This table collects calculated minimum direct gaps for 13 crystals that contain gallium. The calculations were carried out in GPAW 26.7.0 with GLLB-SC. The crystal structures had already been relaxed with PBE before these calculations were done. It should be said that the mean atomic mass is taken from the formula and is not an output of the calculations. Whether each of these crystals can be made is not something this type of calculation can show, and some of them exist only on paper.

| crystal | minimum direct gap (eV) | mean atomic mass (u) |
|---|---|---|
| GaP (R-3m) | 1.869 | 50.3 |
| Ga2AsP (P-4m2) | 1.506 | 61.3 |
| Al3Ga2InN6 (Cm) | 3.377 | 34.9 |
| GaN (NiAs type) | 2.142 | 41.9 |
| GaAlAs2 (Pmn2_1) | 1.751 | 61.6 |
| Al2GaInN4 (P3m1) | 2.273 | 36.8 |
| Sc2GaN3 (P-3m1) | 3.451 | 33.6 |
| AlGaAu2S4 (I-4) | 1.164 | 77.4 |
| Ga3AlN4 (P3m1) | 3.519 | 36.5 |
| AlGa3Cu4O8 (P-3m1) | 2.905 | 38.6 |
| LiGaO2 (P4/mmm) | 2.567 | 27.2 |
| GaCuAsBr (R3m) | 1.074 | 72.0 |
| GaAlN2 (Cm) | 4.397 | 31.2 |

Looking at the minimum direct gap, the two ends of the range are GaAlN2 at 4.397 eV and GaCuAsBr at 1.074 eV. There is a general tendency for the mean atomic mass to be lower where the minimum direct gap is larger. One exception concerns Ga3AlN4 and LiGaO2. The minimum direct gap is larger for Ga3AlN4 (3.519 eV) than for LiGaO2 (2.567 eV), while the mean atomic mass of Ga3AlN4, at 36.5 u, is higher than that of LiGaO2, at 27.2 u. If the table is split into the 6 crystals that contain nitrogen and the remainder, the mean minimum direct gap is 3.193 eV for the first group and 1.834 eV for the second.